Listed below are 9 crystals of three elements with their formation energy, volume per atom and density. These are calculated values, obtained with MACE-MPA-0 in MACE 0.3.16. The mean atomic mass follows from the formula alone and was not calculated.

| crystal | structure | formation energy (eV/atom) | volume per atom (Å³) | density (g/cm³) | mean atomic mass (u) |
|---|---|---|---|---|---|
| HfSn3O8 | P2/m | -2.2859 | 12.6 | 7.3 | 55.2 |
| Mg3Cu2O5 | R-3m | -1.8507 | 9.7 | 4.8 | 28.0 |
| Sn2PbO4 | P4_2/mbc | -1.2790 | 18.7 | 6.4 | 72.7 |
| Cd2TeSe | P4/mmm | -0.3672 | 26.4 | 6.8 | 107.8 |
| Ga3InN4 | Amm2 | -0.3339 | 12.7 | 6.2 | 47.5 |
| Mn2PI | R-3m | -0.2042 | 20.2 | 5.5 | 66.9 |
| HgPtO2 | R-3m | -0.1917 | 15.5 | 11.4 | 106.9 |
| In3Sb2As | Cmc2_1 | -0.1588 | 33.8 | 5.4 | 110.5 |
| Sr2NdIn | Heusler | 0.0175 | 36.6 | 4.9 | 108.6 |

The formation energy ranges from -2.2859 eV/atom for HfSn3O8 to 0.0175 eV/atom for Sr2NdIn. Crystals with a higher formation energy tend, on the whole, to have a larger volume per atom as well. For HgPtO2 and Cd2TeSe the tendency is reversed. The formation energy is -0.1917 eV/atom for HgPtO2 and -0.3672 eV/atom for Cd2TeSe, while the volume per atom is 15.5 Å³ and 26.4 Å³, so that the volume per atom of HgPtO2 is smaller despite its higher formation energy. Comparing Ga3InN4 with Sn2PbO4 gives a further counterexample: the formation energy is -0.3339 eV/atom for Ga3InN4 and -1.2790 eV/atom for Sn2PbO4, whereas the volume per atom is 12.7 Å³ for Ga3InN4 and 18.7 Å³ for Sn2PbO4, so the volume per atom of Ga3InN4 is smaller despite its higher formation energy. Taking separately the 4 crystals that contain oxygen, I find a mean formation energy of -1.4018 eV/atom, compared with -0.2093 eV/atom for the other crystals.